The density and electron–phonon coupling constant of 7 crystals that contain tin were computed at the PBEsol level with the unnamed code. The table below collects the results.

```json
[
  {"crystal": "ZrNi4Sn", "structure": "F-43m", "density (g/cm³)": 9.2, "electron–phonon coupling λ": 0.510},
  {"crystal": "Hf2SnC", "structure": "P6_3/mmc", "density (g/cm³)": 11.9, "electron–phonon coupling λ": 0.397},
  {"crystal": "Au7Sn", "structure": "Fm-3m", "density (g/cm³)": 17.6, "electron–phonon coupling λ": 0.429},
  {"crystal": "Ag3Sn", "structure": "I4/mmm", "density (g/cm³)": 10.1, "electron–phonon coupling λ": 0.360},
  {"crystal": "PdSn", "structure": "NiAs type", "density (g/cm³)": 9.5, "electron–phonon coupling λ": 0.456},
  {"crystal": "InAuPtSn", "structure": "P3m1", "density (g/cm³)": 12.4, "electron–phonon coupling λ": 0.462},
  {"crystal": "Cu2SnSb", "structure": "P-6m2", "density (g/cm³)": 8.2, "electron–phonon coupling λ": 0.396}
]
```

Au7Sn had the highest density in the table (17.6 g/cm³), and Cu2SnSb had the lowest density (8.2 g/cm³). In these results, density and electron–phonon coupling constant did not appear to be related in any clear way.